Elastic constant C11, elastic constant C13, density and Young's modulus across crystals that contain hafnium

The table below covers 11 crystals that contain hafnium. The elastic constant C11, elastic constant C13, density and Young's modulus in it were calculated with SevenNet-0, using SevenNet 0.13.0.

<table>
<tr><th>crystal</th><th>structure</th><th>C11 (GPa)</th><th>C13 (GPa)</th><th>density (g/cm³)</th><th>Young's modulus (GPa)</th></tr>
<tr><td>HfTiCN</td><td>I-4m2</td><td>550.99</td><td>117.3</td><td>9.4</td><td>360</td></tr>
<tr><td>Hf2Ta5C7</td><td>I4/mmm</td><td>478.64</td><td>157.1</td><td>13.8</td><td>356</td></tr>
<tr><td>Hf4WC5</td><td>R-3m</td><td>433.21</td><td>203.4</td><td>13.2</td><td>319</td></tr>
<tr><td>ZrHfW2N4</td><td>P-3m1</td><td>526.84</td><td>271.3</td><td>13.3</td><td>273</td></tr>
<tr><td>HfW2MoN2</td><td>P4mm</td><td>335.79</td><td>220.2</td><td>14.7</td><td>223</td></tr>
<tr><td>ZrHfAsC</td><td>P4/mmm</td><td>251.31</td><td>42.6</td><td>9.0</td><td>211</td></tr>
<tr><td>HfGeN2</td><td>P4/mmm</td><td>332.15</td><td>155.0</td><td>9.8</td><td>186</td></tr>
<tr><td>MgHfO3</td><td>R-3</td><td>263.26</td><td>87.1</td><td>7.1</td><td>178</td></tr>
<tr><td>Hf5Al2C3</td><td>R-3m</td><td>225.55</td><td>113.5</td><td>10.2</td><td>162</td></tr>
<tr><td>HfGeSO2</td><td>P4/mmm</td><td>394.39</td><td>34.7</td><td>6.3</td><td>149</td></tr>
<tr><td>Hf2Co</td><td>I4/mcm</td><td>147.06</td><td>104.1</td><td>12.9</td><td>30</td></tr>
</table>

So elastic constant C13 and density tend to rise together, and a higher elastic constant C13 generally means a higher density. Against the trend, HfTiCN has a higher elastic constant C13 than Hf2Co, 117.3 GPa against 104.1 GPa, and a density that is lower, 9.4 g/cm³ against 12.9 g/cm³. If you look at Hf2Ta5C7 and HfGeN2, the elastic constant C13 is close, 157.1 GPa versus 155.0 GPa, but the density is 13.8 g/cm³ versus 9.8 g/cm³, which is a clear difference.

It is worth keeping in mind that some of these crystals exist only on paper. The calculations say nothing about whether each one can actually be made.